PBEsol calculations performed in VASP provide the change in volume per atom and distance to the site's neighbours of the 14 point defects in crystals that contain indium collected here.

| crystal | crystal structure | defect | change in volume (%) | mean distance to neighbours (Å) |
|---|---|---|---|---|
| InCu7O4 | C2/m | 25% N | -3.8 | 1.81 |
| Ga2In5N7 | R3m | 20% Ge | -2.9 | 2.00 |
| CaIn2O4 | spinel | Sc-doped, cell of 28 atoms | -0.5 | 2.04 |
| AlGaIn2N4 | I-4 | 25% Cd | 0.5 | 2.22 |
| In2Cd3SnO8 | Cm | Ga-doped, cell of 28 atoms | -2.6 | 2.32 |
| Sc2InN3 | P-3m1 | Pb-doped, cell of 36 atoms | 0.8 | 2.33 |
| AlIn3P4 | P-42m | Cd-doped, −2.4% biaxial strain in the (001) plane, cell of 32 atoms | 0.9 | 2.52 |
| InP | I-4m2 | Sn-doped, +2% biaxial strain in the (001) plane, cell of 32 atoms | 0.7 | 2.56 |
| Al5InSb6 | C222 | Zn-doped, cell of 24 atoms | -0.7 | 2.62 |
| SrLiIn3P4 | P-43m | 8.33% Cd | 0.0 | 2.63 |
| InAs | zinc blende | 12.5% Pb | 2.9 | 2.76 |
| InAuTe2 | R3m | Cd-doped, cell of 28 atoms | 1.5 | 2.82 |
| InHgPt | P4_2/mmc | 12.5% Au | 0.8 | 2.83 |
| Ga2In5Sb7 | R3m | 14.3% Te | 2.5 | 2.91 |

The largest change in volume per atom in the table belongs to InAs with 12.5% Pb (2.9 %), the smallest change in volume per atom to InCu7O4 with 25% N (-3.8 %). A larger distance to the site's neighbours is, for most entries, accompanied by a larger change in volume per atom. SrLiIn3P4 with 8.33% Cd and Pb-doped Sc2InN3 run counter to this tendency. With 2.63 Å, SrLiIn3P4 with 8.33% Cd has a larger distance to the site's neighbours than Pb-doped Sc2InN3 with 2.33 Å, but a smaller change in volume per atom: 0.0 % compared with 0.8 %. The 3 crystals that contain oxygen have a mean change in volume per atom of -2.3 %, compared with 0.6 % for the others.